None of the numbers below were measured. The density, minimum direct gap and mean nearest-neighbour distance of these 6 crystals of space group P4mm were calculated with PBE+D3(BJ) in SIESTA.

| crystal | density (g/cm³) | minimum direct gap (eV) | mean nearest-neighbour distance (Å) |
|---|---|---|---|
| Na2Zn2SeC | 4.45 | 0.87 | 2.4545 |
| Rb2Mg2BiSb | 4.48 | 0.88 | 3.2058 |
| K2Mg2BiSb | 3.99 | 0.98 | 3.1618 |
| CdSnO2 | 6.56 | 1.22 | 2.2410 |
| ZnSnO2 | 5.50 | 1.66 | 2.0880 |
| MgSnO2 | 4.26 | 1.75 | 2.0811 |

Of all the crystals here, CdSnO2 has the highest density (6.56 g/cm³) and K2Mg2BiSb the lowest (3.99 g/cm³). Knowing the mean nearest-neighbour distance of a crystal here tells you little about its density. Split the table in two. The 3 crystals that contain magnesium average 4.24 g/cm³ in density, the others 5.50 g/cm³.